We calculate the electronic permittivity, density and mean nearest-neighbour distance of 10 crystals of space group Cm with PBE in VASP and collect the values in the table below.

```
crystal        electronic relative permittivity  density (g/cm³)  mean nearest-neighbour distance (Å)
La4S5O                                      6.2             4.72                               2.6825
AlInO3                                      4.2             5.36                               1.9173
Al5GaAs4P2                                  9.6             3.46                               2.4263
ZrSnPb2O6                                   5.8             8.12                               2.1282
Y2SiGeO7                                    3.3             4.24                               1.7952
LiCNO                                       2.5             1.80                               1.4464
Mg3Zn2CdSe3S3                               5.4             3.70                               2.4646
CsRbNa2H4O4                                 2.2             2.48                               1.5064
Al3GaIn2P6                                  9.4             3.48                               2.4109
Sc2TiSiO7                                   4.1             3.33                               1.7897
```

In most pairs of crystals, the one with the higher electronic permittivity also has the larger mean nearest-neighbour distance. Compare Al5GaAs4P2 with La4S5O: Al5GaAs4P2 has the higher electronic permittivity (9.6 versus 6.2) but the smaller mean nearest-neighbour distance (2.4263 Å versus 2.6825 Å). Averaged over the 7 crystals that contain oxygen, the electronic permittivity is 4.0. The remaining crystals average 8.1. Of all entries, Al5GaAs4P2 reaches the highest electronic permittivity (9.6), while CsRbNa2H4O4 stays at the lowest (2.2).